We ran PBEsol calculations in VASP on 7 crystals that contain aluminium, and what you see in the table are the resulting density and Fermi velocity.

\begin{tabular}{lrr}
\hline
crystal & density (g/cm³) & mean Fermi velocity (×10⁵ m/s) \\
\hline
Ta2AlCu (P4/mmm) & 12.1 & 3.5 \\
TaAl (P-3m1) & 10.2 & 4.2 \\
Nb2AlCu (Pmmm) & 7.4 & 3.9 \\
AlGe2Sn (Pmm2) & 6.0 & 9.5 \\
MnAl2Cu (P4/mmm) & 5.6 & 4.3 \\
AlCu (Cmmm) & 5.6 & 8.5 \\
AlI (NiAs type) & 4.0 & 5.6 \\
\hline
\end{tabular}

For density, the two ends are Ta2AlCu at 12.1 g/cm³ and AlI at 4.0 g/cm³. If you sort by Fermi velocity, the density mostly goes down, so a higher Fermi velocity tends to come with a lower density. Against the trend, AlGe2Sn has a higher Fermi velocity than AlI, 9.5 ×10⁵ m/s against 5.6 ×10⁵ m/s, and a density that is higher, 6.0 g/cm³ against 4.0 g/cm³.